Calculations with PBEsol in VASP give the density, volume per atom and minimum direct gap for the 10 crystals of three elements in the table below. Note the difference in origin: the mean atomic mass follows from the formula, while the other values were calculated.

```
crystal,mean atomic mass (u),density (g/cm³),volume per atom (Å³),minimum direct gap (eV)
Li3PO4 (Pnma),14,2.45,9.8,5.84
CaCO3 (Ama2),20,2.72,12.2,4.88
KBrO4 (I4_1/a),30,3.07,16.5,3.22
Al3InN4 (Pmm2),31,4.52,11.6,2.02
MgZn4O5 (C2/m),37,6.28,9.7,1.64
Mg7Se3S4 (R3m),38,2.64,24.0,2.62
LaScO3 (P6_3/mmc),46,5.21,14.8,3.37
SrCd3O4 (R-3m),61,7.32,13.9,0.54
Ga4SbP3 (Cm),62,4.66,22.0,0.27
BaSnTe2 (R-3m),128,5.77,36.8,1.20
```

The minimum direct gap ranges from 0.27 eV for Ga4SbP3 up to 5.84 eV for Li3PO4. The minimum direct gap and the mean atomic mass tend to move in opposite directions: crystals with a larger minimum direct gap usually have a lower mean atomic mass. LaScO3 and Al3InN4 go against the tendency. Although the minimum direct gap of LaScO3 is larger (3.37 eV versus 2.02 eV), its mean atomic mass is higher than that of Al3InN4 (46 u versus 31 u). Of the crystals in the table, 6 contain oxygen. Their mean minimum direct gap is 3.25 eV, while that of the others is 1.53 eV.